This table covers 14 crystals of space group F-43m that contain oxygen. Its columns hold the mean nearest-neighbour distance and elastic constant C11, which we obtain from MACE-MPA-0 calculations in MACE 0.3.16.

```
crystal,mean nearest-neighbour distance (Å),C11 (GPa)
WSiO4,1.68,69.9
NaLiTi4O8,2.03,170.2
CoCuIr4O8,2.04,148.3
TiNi4PbO8,1.98,190.4
GeCO4,1.44,161.2
Li5SbO,2.16,55.3
Mg4SiSnO8,1.89,238.2
LiTi4TlO8,2.07,149.6
BaNaCePO6,2.02,236.8
RbLiTi4O8,2.06,158.1
LiAlIr4O8,1.96,180.6
MgZn4O8,2.03,72.0
MgSc4ZnO8,2.07,217.8
HgSO4,1.60,39.2
```

The elastic constant C11 does not follow the mean nearest-neighbour distance in any clear way across these crystals. Li5SbO has the largest mean nearest-neighbour distance in the table, 2.16 Å, and GeCO4 has the smallest mean nearest-neighbour distance, 1.44 Å. Compare BaNaCePO6 and MgZn4O8. Their mean nearest-neighbour distance nearly matches (2.02 Å, 2.03 Å), while the elastic constant C11 clearly differs (236.8 GPa, 72.0 GPa).